### Crystals that contain selenium: calculated formation energy, effective hole mass and minimum direct gap

This table gathers calculated values of formation energy, effective hole mass and minimum direct gap for 11 crystals that contain selenium. The calculations used PBE and were run in CP2K 2026.2.

```
crystal	formation energy (eV/atom)	hole mass (mₑ)	minimum direct gap (eV)
Sb2As2Te5Se (Pm)	-0.07	0.14	0.40
SnPb2Te2Se (Imm2)	-0.41	0.22	0.77
CdPb4Te2Se3 (Cm)	-0.47	0.28	0.59
CdPbSe2 (P3m1)	-0.48	0.65	1.48
NaAgSe (I4/mmm)	-0.56	1.02	1.88
Rb2Se5 (P2_12_12_1)	-0.60	1.52	1.05
Zn5SnSe3S3 (P3m1)	-0.64	0.48	0.98
Rb2Pd3Se4 (Fddd)	-0.71	1.80	0.98
Na2Bi2SeS3 (Imm2)	-0.73	0.15	0.88
Na3PSe2S2 (Fmm2)	-0.83	0.83	1.51
ScAgSe2 (R3m)	-1.11	0.32	1.43
```

As a general tendency, the effective hole mass is larger in crystals whose minimum direct gap is larger. An exception appears for CdPbSe2 and Rb2Pd3Se4, where CdPbSe2 has the larger minimum direct gap (1.48 eV against 0.98 eV) but a smaller effective hole mass (0.65 mₑ against 1.80 mₑ). Another counterexample comes from Na2Bi2SeS3 and CdPb4Te2Se3. Although Na2Bi2SeS3 shows the larger minimum direct gap of the two, at 0.88 eV against 0.59 eV, its effective hole mass is smaller, with 0.15 mₑ for Na2Bi2SeS3 and 0.28 mₑ for CdPb4Te2Se3. The minimum direct gap ranges from 0.40 eV for Sb2As2Te5Se to 1.88 eV for NaAgSe. The 3 crystals that contain tellurium have a mean minimum direct gap of 0.59 eV, compared with 1.27 eV for the rest.